Survey of crystals that contain zirconium with respect to maximum zone-centre phonon frequency without LO shift and volume per atom

This section reports calculated maximum zone-centre phonon frequency without LO shift and volume per atom for 9 crystals that contain zirconium. All values were obtained with MACE-MPA-0+D3(BJ) as implemented in MACE 0.3.16.

| crystal | max. phonon at Γ, no LO shift (cm⁻¹) | volume per atom (Å³) |
|---|---|---|
| BaZrAl2O6 (P4/mmm) | 851.05 | 10.641 |
| LaZrNO2 (Pmma) | 896.97 | 14.387 |
| Zr3HfS8 (Amm2) | 339.22 | 20.243 |
| ZrHfPb2O6 (Pm) | 725.87 | 14.654 |
| Sr2ZrHfO6 (Amm2) | 804.34 | 14.305 |
| ZrHf3Se2S6 (Cm) | 323.51 | 22.268 |
| BaSrZr2O6 (R3m) | 798.76 | 14.884 |
| CsZr2BiO6 (P4/mmm) | 777.50 | 14.808 |
| ZrHf2Se4S2 (Cm) | 298.95 | 23.270 |

The volume per atom ranges from 10.641 Å³ for BaZrAl2O6 to 23.270 Å³ for ZrHf2Se4S2. Crystals with a higher maximum zone-centre phonon frequency without LO shift tend to have a smaller volume per atom, although the relation is not strict. One departure from the trend concerns BaSrZr2O6 and ZrHfPb2O6. With a maximum zone-centre phonon frequency without LO shift of 798.76 cm⁻¹, BaSrZr2O6 lies above ZrHfPb2O6 at 725.87 cm⁻¹, but its volume per atom, 14.884 Å³, is larger than that of ZrHfPb2O6, 14.654 Å³. The mean volume per atom is 21.927 Å³ for the 3 crystals that contain sulfur and 13.947 Å³ for all other crystals in the table.